The following table contains formation energy and mean nearest-neighbour distance for 8 crystals of space group I4/mmm. The values were calculated with UPET at the PET-OMat-S level.

<table>
<tr><th>crystal</th><th>formation energy (eV/atom)</th><th>mean nearest-neighbour distance (Å)</th></tr>
<tr><td>ZrNb2</td><td>0.03</td><td>2.874</td></tr>
<tr><td>Cu3Pb</td><td>0.25</td><td>2.779</td></tr>
<tr><td>Nb2Cu3</td><td>0.16</td><td>2.648</td></tr>
<tr><td>YAl8Ru4</td><td>-0.54</td><td>2.640</td></tr>
<tr><td>TiAl2Co2</td><td>-0.33</td><td>2.535</td></tr>
<tr><td>AlCo2Cu2</td><td>-0.07</td><td>2.454</td></tr>
<tr><td>YCo2Si2</td><td>-0.83</td><td>2.420</td></tr>
<tr><td>HfCo2Si2</td><td>-0.75</td><td>2.365</td></tr>
</table>

The formation energy ranges from -0.83 eV/atom for YCo2Si2 to 0.25 eV/atom for Cu3Pb. Crystals with a larger mean nearest-neighbour distance tend to have a higher formation energy as well. This tendency is not followed by YAl8Ru4 and AlCo2Cu2. Although YAl8Ru4 has the larger mean nearest-neighbour distance (2.640 Å against 2.454 Å), its formation energy is lower (-0.54 eV/atom against -0.07 eV/atom). A mean formation energy of 0.11 eV/atom is found for the 3 crystals that contain copper, compared with -0.48 eV/atom for the remainder. The mean nearest-neighbour distance of Nb2Cu3 (2.648 Å) is nearly the same as that of YAl8Ru4 (2.640 Å), but the formation energy differs clearly: 0.16 eV/atom against -0.54 eV/atom.